Young's modulus, density, transverse speed of sound and mean nearest-neighbour distance for a set of crystals that contain beryllium

We calculated Young's modulus, density, transverse speed of sound and mean nearest-neighbour distance for 14 crystals that contain beryllium. The method was PET-MAD-S 1.6+D3(BJ), and the program was UPET 0.3.1.

```
crystal      structure  Young's modulus (GPa)  density (g/cm³)  transverse speed of sound (km/s)  mean nearest-neighbour distance (Å)
Zn2BeHg3Te6         Cm                   47.2              6.9                             1.606                               2.6187
Zn2BeHg3Se6         Cm                   54.5              6.8                             1.729                               2.4256
Be2HgTe2Se        Imm2                   74.8              6.3                             2.151                               2.4304
Be3HgSe2S2        Pmm2                  101.2              5.2                             2.757                               2.2106
BeTe          wurtzite                   91.5              5.1                             2.701                               2.4351
BeCdSeS           P3m1                   66.7              4.7                             2.317                               2.2866
BeCdSeS            R3m                   76.2              4.7                             2.500                               2.2286
MgBeHgS3          P3m1                   57.0              4.5                             2.173                               2.2914
Be2Cd2SeS3        Pmm2                   75.6              4.4                             2.543                               2.2951
BeCu2SiSeS3         Cm                  107.0              4.2                             3.151                               2.1768
ZnBeGaCuS4         I-4                  105.1              4.0                             3.179                               2.1788
Zn3Be2SeS4         R3m                  105.4              3.9                             3.235                               2.1983
Be3CdSeS3         P3m1                  106.4              3.8                             3.320                               2.1402
Be2GaCuS4        I-42m                  122.3              3.6                             3.655                               2.1593
```

Crystals with a higher transverse speed of sound mostly have a higher Young's modulus as well. One exception involves Zn3Be2SeS4 and BeCu2SiSeS3. Of the two, Zn3Be2SeS4 has the higher transverse speed of sound, 3.235 km/s to 3.151 km/s. Its Young's modulus, at 105.4 GPa, is lower than the 107.0 GPa of BeCu2SiSeS3. The Young's modulus ranges from 47.2 GPa for Zn2BeHg3Te6 to 122.3 GPa for Be2GaCuS4. For the 3 crystals that contain copper, the mean Young's modulus is 111.5 GPa. For the rest it is 77.9 GPa.